For 12 crystals that contain silicon, the volume per atom and density were calculated with MACE-MPA-0 in MACE. The results are given in the following table. It should be kept in mind that the mean atomic mass follows from the composition and was not calculated.

```
crystal	volume per atom (Å³)	density (g/cm³)	mean atomic mass (u)
Ru2Si (P-62m)	13.512	9.43	76.74
Ni3Pd2PtSi3 (Pm)	13.110	9.40	74.25
CoNiSiGe (Pm)	12.657	7.16	54.59
BaPtSi3 (I4mm)	20.026	6.91	83.33
Ni5Pd3Si8 (Pm)	13.121	6.62	52.34
HfTi7Si8 (Pm)	15.067	5.09	46.14
SiGe2Sn (Cm)	25.029	4.84	73.01
MoSi2C3 (Imm2)	11.466	4.54	31.36
Si6SnC7 (R3m)	11.318	3.89	26.52
CdSiP2 (I-42d)	21.959	3.83	50.61
Si7Sn (R3)	19.902	3.29	39.41
Si2P2O (Cmc2_1)	18.885	2.36	26.82
```

Of the crystals in the table, Ru2Si has the highest density, at 9.43 g/cm³, and Si2P2O has the lowest, at 2.36 g/cm³. As a rule, though not without exceptions, the crystals with the higher mean atomic mass are also those with the higher density. The tendency is not followed by BaPtSi3 and Ni3Pd2PtSi3. Here BaPtSi3 has the higher mean atomic mass, 83.33 u compared with 74.25 u, while its density of 6.91 g/cm³ is lower than the value of 9.40 g/cm³ for Ni3Pd2PtSi3. The lower density of BaPtSi3 relative to Ni3Pd2PtSi3, despite its heavier atoms, is explained by volume. Each atom of BaPtSi3 occupies 20.026 Å³, compared with 13.110 Å³ in Ni3Pd2PtSi3. A second exception is given by SiGe2Sn and Ni5Pd3Si8. Of the two, the higher mean atomic mass belongs to SiGe2Sn (73.01 u, against 52.34 u for Ni5Pd3Si8), while its density of 4.84 g/cm³ is nonetheless lower than the 6.62 g/cm³ of Ni5Pd3Si8. Heavier atoms would by themselves make SiGe2Sn denser than Ni5Pd3Si8. They occupy more space, however (25.029 Å³ per atom against 13.121 Å³), and this accounts for its lower density. Averaged over the 3 crystals that contain nickel, the density is 7.73 g/cm³. For the others, the average is 4.91 g/cm³. Despite closely similar values of mean atomic mass (74.25 u for Ni3Pd2PtSi3, 73.01 u for SiGe2Sn), the density is 9.40 g/cm³ for Ni3Pd2PtSi3 and 4.84 g/cm³ for SiGe2Sn.